# Calculated mean nearest-neighbour distance and lattice parameter b for crystals of space group C222 that contain oxygen

Below are mean nearest-neighbour distance and lattice parameter b of 11 crystals of space group C222 that contain oxygen. They come from SevenNet-l3i5+D3(BJ) calculations run in SevenNet.

```
crystal     mean nearest-neighbour distance (Å)    b (Å)
Si2GeO6                                    1.63   9.0456
TiSi2O6                                    1.64   9.4372
Si2SnO6                                    1.66   9.5351
Ti2GeO6                                    1.78   9.7221
ZrSi3O8                                    1.81   8.9967
ZrGe3O8                                    1.92   9.6132
ZrTi3O8                                    1.95   9.9580
ZrHfTi2O8                                  1.99  10.1566
ZrHfTiSnO8                                 2.02  10.4027
ZrHf3O8                                    2.06  10.5687
ZrHfSn2O8                                  2.06  10.6530
```

Sorting by the lattice parameter b roughly sorts the crystals by the mean nearest-neighbour distance as well, in the same direction. The tendency does not hold for TiSi2O6 and ZrSi3O8. TiSi2O6 has a larger lattice parameter b (9.4372 Å vs. 8.9967 Å). Its mean nearest-neighbour distance is nonetheless smaller (1.64 Å vs. 1.81 Å). Of all entries, ZrHfSn2O8 has the largest lattice parameter b (10.6530 Å). ZrSi3O8 has the smallest (8.9967 Å). For the 4 crystals that contain hafnium, the mean lattice parameter b is 10.4452 Å. For the rest it is 9.4726 Å.